Unnamed-code calculations with r2SCAN give the transverse speed of sound, minimum optical phonon frequency and bulk modulus of the 6 crystals that contain scandium listed here.

| crystal | transverse speed of sound (km/s) | min. optical phonon at Γ (cm⁻¹) | bulk modulus (GPa) |
|---|---|---|---|
| Sc2AlCo (P4/mmm) | 3.4 | 155 | 85.5 |
| ScTaPb2O6 (Amm2) | 2.5 | 46 | 116.5 |
| ScIrSi3 (I4mm) | 2.6 | 88 | 139.0 |
| ScAl2In3N6 (P31m) | 3.6 | 137 | 161.9 |
| LuScAlBiO6 (R3) | 3.1 | 110 | 163.6 |
| ScZnAlO4 (R3m) | 4.1 | 112 | 191.9 |

Extremes of minimum optical phonon frequency: Sc2AlCo at 155 cm⁻¹ and ScTaPb2O6 at 46 cm⁻¹. Transverse speed of sound and minimum optical phonon frequency tend to increase together across the table. One departure: ScZnAlO4 exceeds Sc2AlCo in transverse speed of sound (4.1 km/s against 3.4 km/s), while its minimum optical phonon frequency of 112 cm⁻¹ is lower than the 155 cm⁻¹ of Sc2AlCo.